For this exercise we computed the net spin moment per atom, density of states near the Fermi level and work function of 9 films that contain manganese with PW91, using SIESTA, and collected the results in the following table. All calculations start from structures that were relaxed with PBEsol in a previous step.

| crystal | crystal structure | film | net moment per atom (μB) | DOS within 0.2 eV of the Fermi level (states/eV per atom) | work function (eV) |
|---|---|---|---|---|---|
| MnCoNi2B2(110) | Fmm2 | 7.2 Å | 0.63 | 0.72 | 4.25 |
| MnPdTe2(11-20) | P-3m1 | 6.2 Å | 0.84 | 0.52 | 4.68 |
| KMnCoAs2(100) | I-4m2 | 3.8 Å | 0.93 | 0.49 | 4.09 |
| MnRh2Ge(110) | Heusler | 8.5 Å | 1.09 | 0.56 | 4.48 |
| MnPt3(111) | Cu3Au type | 6.7 Å | 1.16 | 1.02 | 5.27 |
| MnNi3(111) | Cu3Au type | 4.0 Å | 1.41 | 1.10 | 4.50 |
| Mn3Sn(0001) | P6_3/mmc | 8.5 Å | 1.72 | 0.99 | 4.22 |
| MnRh(110) | CsCl type | 12.7 Å | 2.08 | 0.90 | 4.21 |
| Mn2CoNi(110) | P4/mmm | 6.1 Å | 2.10 | 1.11 | 4.42 |

There is a general tendency in the table for the net spin moment per atom to increase as the density of states near the Fermi level increases. You can see an exception in MnCoNi2B2(110) and KMnCoAs2(100): MnCoNi2B2(110) has the higher density of states near the Fermi level of the two, 0.72 states/eV per atom compared with 0.49 states/eV per atom, and still its net spin moment per atom (0.63 μB) is smaller than that of KMnCoAs2(100) (0.93 μB). As for the net spin moment per atom, the two ends of the range are marked by Mn2CoNi(110) with 2.10 μB and by MnCoNi2B2(110) with 0.63 μB.